What follows is a table of shortest interatomic distance and density for 9 crystals that contain silicon, computed with PBE in the unnamed code. I should add that the mean atomic mass was not calculated in the runs. You get it from the formula alone.

```
crystal  structure  shortest distance (Å)  density (g/cm³)  mean atomic mass (u)
RuSi         P2_13                  2.392             8.08                 64.58
Co2Si       P4/nmm                  2.250             7.06                 48.65
HfSiO4    I4_1/amd                  1.638             6.76                 45.10
NbSi2       P6_222                  2.575             5.60                 49.69
SiGe     CsCl type                  2.816             4.87                 50.36
Ti3SiC2   P6_3/mmc                  2.092             4.49                 32.62
YSi      rock salt                  2.908             3.95                 58.50
SiC       wurtzite                  1.893             3.17                 20.05
SiO2        P3_221                  1.626             2.49                 20.03
```

YSi has the largest shortest interatomic distance in the table, at 2.908 Å. The smallest shortest interatomic distance belongs to SiO2, at 1.626 Å. There is a tendency for a larger shortest interatomic distance to go with a higher mean atomic mass. It is a tendency, not a strict rule.

Compare SiGe with RuSi: the shortest interatomic distance is 2.816 Å for SiGe and 2.392 Å for RuSi, so SiGe has the larger shortest interatomic distance. Even so, its mean atomic mass of 50.36 u is lower than the 64.58 u of RuSi. With a shortest interatomic distance of 1.638 Å, HfSiO4 is very close to SiO2 at 1.626 Å. Even so, the mean atomic mass of HfSiO4 is 45.10 u, clearly apart from the 20.03 u of SiO2.